## Crystals that contain cadmium: formation energy and volume per atom

For 15 crystals that contain cadmium, the formation energy and volume per atom were calculated with PBE, using VASP. The results are given in the following table. The mean atomic mass given in the table was not a result of the calculations but followed directly from the chemical formula.

```
crystal,structure,formation energy (eV/atom),mean atomic mass (u),volume per atom (Å³)
CdPt3,Cu3Au type,-0.165,174,16.50
Sm4CdFe,F-43m,-0.101,128,26.70
CdHgAsBr,R3m,-0.259,117,33.17
TiBeCdPb2,P4/nmm,0.360,117,24.42
Sm2CdNi2,P4/mbm,-0.394,106,20.93
InCd3As2P,P-6m2,0.036,90,25.85
Mn2Ga7Cd3,C2/m,-0.023,78,19.22
CsCdF3,cubic perovskite,-2.451,60,18.98
Mg2Cd2P2BrCl,C2,-0.728,56,28.87
PrAl8Cd2Ni2,Cmcm,-0.280,54,17.00
CaZnCd2O4,P-42m,-1.555,49,15.95
V2CdC2,P4mm,0.115,48,15.02
MgCdWMoO8,P2,-2.077,45,12.16
MgZn3Cd2O6,P3m1,-1.459,45,13.82
MgZn4CdO6,R3,-1.560,41,13.05
```

- The largest volume per atom in the table was found for CdHgAsBr (33.17 Å³), the smallest for MgCdWMoO8 (12.16 Å³).
- In most cases, a larger volume per atom was accompanied by a higher mean atomic mass.
- This did not hold for Mg2Cd2P2BrCl and CdPt3. The volume per atom of Mg2Cd2P2BrCl, 28.87 Å³, exceeded that of CdPt3, 16.50 Å³, but the mean atomic mass of Mg2Cd2P2BrCl was lower, at 56 u against 174 u.
- Among the crystals in the table, 4 contain oxygen. Their mean volume per atom was 13.75 Å³, while that of the others was 22.42 Å³.